We ran rev-vdW-DF2 calculations in VASP for 6 single layers and report their ionisation energy, net spin moment per atom, mean nearest-neighbour distance and effective hole mass in the following table.

| crystal | ionisation energy (eV) | net moment per atom (μB) | mean nearest-neighbour distance (Å) | hole mass (mₑ) |
|---|---|---|---|---|
| CrCl3 | 6.8 | 0.75 | 2.3422 | 3.19 |
| Ni2BrCl3 | 6.4 | 0.67 | 2.4083 | 0.83 |
| CrBr3 | 6.4 | 0.75 | 2.5024 | 3.93 |
| MnPtS4 | 6.3 | 0.50 | 2.3508 | 0.63 |
| MnSnP2S6 | 5.7 | 0.50 | 2.1914 | 0.78 |
| CrSiTe3 | 5.1 | 0.60 | 2.5361 | 0.27 |

The 3 crystals that contain chromium have a mean net spin moment per atom of 0.70 μB, the others one of 0.56 μB. The net spin moment per atom and the effective hole mass broadly follow each other in this table: where one is larger, the other is mostly larger. Compare CrSiTe3 and MnSnP2S6: CrSiTe3 has a larger net spin moment per atom, 0.60 μB against 0.50 μB, and still its effective hole mass of 0.27 mₑ is smaller than the 0.78 mₑ of MnSnP2S6.